### Films with (100) faces: ionisation energy and minimum direct gap

The table below lists the ionisation energy and minimum direct gap of 14 films with (100) faces, all calculated with PBE in VASP. The atomic positions and cell shapes come from an earlier relaxation with PBEsol.

| crystal | crystal structure | film | ionisation energy (eV) | minimum direct gap (eV) |
|---|---|---|---|---|
| Zr4As4C(100) | I4/mmm | 9.3 Å | 4.4 | 0.299 |
| SrZnNF(100) | P4/nmm | 7.3 Å | 4.6 | 1.045 |
| MgGeN2(100) | Pna2_1 | 5.5 Å | 4.9 | 1.609 |
| GaInO3(100) | C2/m | 6.3 Å | 6.7 | 2.072 |
| MgZn4S5(100) | I-4 | 4.3 Å | 6.3 | 2.337 |
| AlBN2(100) | Pmn2_1 | 4.2 Å | 5.2 | 2.358 |
| SrCaO4(100) | I422 | 4.9 Å | 4.0 | 2.433 |
| Cs3I2Br(100) | Cmmm | 15.7 Å | 4.8 | 3.399 |
| KLaC2O6(100) | Pmn2_1 | 10.2 Å | 5.8 | 3.533 |
| NbAlO4(100) | C2/m | 5.8 Å | 7.5 | 3.895 |
| HfO2(100) | Pca2_1 | 10.4 Å | 7.2 | 4.119 |
| Al2O3(100) | C2/m | 5.7 Å | 7.0 | 4.285 |
| ZrHfO4(100) | I-4m2 | 8.0 Å | 6.7 | 4.339 |
| SiO2(100) | rutile | 8.4 Å | 8.7 | 4.724 |

Of all the crystals in the table, SiO2(100) has the highest ionisation energy, 8.7 eV, and SrCaO4(100) the lowest, 4.0 eV. Crystals with a higher ionisation energy mostly have a larger minimum direct gap as well. MgGeN2(100) and SrCaO4(100) go against the tendency. Although the ionisation energy of MgGeN2(100) is higher (4.9 eV versus 4.0 eV), its minimum direct gap is smaller than that of SrCaO4(100) (1.609 eV versus 2.433 eV). If we take the 8 crystals that contain oxygen, their ionisation energy averages 6.7 eV. For the rest of the table the average is 5.0 eV.